**Computed distance to the site's neighbours, change in volume per atom and maximum gap near the Fermi level of selected point defects in crystals that contain sodium**

For 18 point defects in crystals that contain sodium, the distance to the site's neighbours, change in volume per atom and maximum gap near the Fermi level were calculated with PBE, using VASP, and are summarised in the table.

\begin{tabular}{lrrrrr}
\hline
crystal & crystal structure & defect & mean distance to neighbours (Å) & change in volume (\%) & max. gap near the Fermi level (eV) \\
\hline
K4NaCl5 & R-3m & I-doped, cell of 30 atoms & 3.38 & 2.8 & 4.39 \\
NaLiCu2Se2 & P4mm & 12.5\% Br & 3.24 & 15.1 & 0.23 \\
Na6BrCl5 & Cmmm & Pb-doped, cell of 24 atoms & 3.13 & 5.3 & 3.53 \\
NaMgAs & P4/nmm & Ge-doped, cell of 24 atoms & 3.00 & 0.4 & 0.58 \\
KNaSe & Pnma & 25\% Cd & 2.98 & 2.3 & 0.97 \\
NaS & P-62m & 5.56\% Br & 2.92 & 2.0 & 1.08 \\
NaYS2 & R-3m & Bi-doped, cell of 28 atoms & 2.83 & 0.9 & 2.55 \\
Na2LiSc3S6 & P2/m & Sb-doped, cell of 24 atoms & 2.76 & 2.6 & 0.44 \\
Cs2NaYF6 & Fm-3m & 8.33\% S & 2.74 & 8.5 & 3.83 \\
NaTiCu3Se4 & P-43m & Cd-doped, cell of 36 atoms & 2.71 & 0.1 & 0.72 \\
NaAgCl2 & P2/m & S-doped, cell of 24 atoms & 2.66 & -0.6 & 1.68 \\
NaCrSe2 & R-3m & V-doped, cell of 28 atoms & 2.59 & 0.2 & 0.43 \\
Na2HgO2 & I4/mmm & Li-doped, cell of 25 atoms & 2.33 & -2.3 & 1.67 \\
Na6Sn2S7 & C2/c & Al-doped, cell of 30 atoms & 2.26 & -2.2 & 1.92 \\
Na3SbO4 & P2/c & 6.25\% N & 2.04 & 1.2 & 0.58 \\
Na3CoO3 & I-43m & Sn-doped, cell of 28 atoms & 2.02 & 0.1 & 0.61 \\
NaAuF4 & I4/mcm & Sn-doped, cell of 24 atoms & 2.00 & 0.6 & 0.99 \\
Na5H7Se4O18 & P-1 & S-doped, cell of 34 atoms & 1.50 & -2.1 & 3.60 \\
\hline
\end{tabular}

At the ends of the range of the change in volume per atom stand NaLiCu2Se2 with 12.5% Br (15.1 %) and Li-doped Na2HgO2 (-2.3 %). The change in volume per atom and the distance to the site's neighbours tend to rise together, with a larger change in volume per atom usually accompanied by a larger distance to the site's neighbours. One departure from this is found for Cs2NaYF6 with 8.33% S compared with Ge-doped NaMgAs. The change in volume per atom is larger for Cs2NaYF6 with 8.33% S (8.5 % against 0.4 %), but the distance to the site's neighbours is smaller (2.74 Å against 3.00 Å).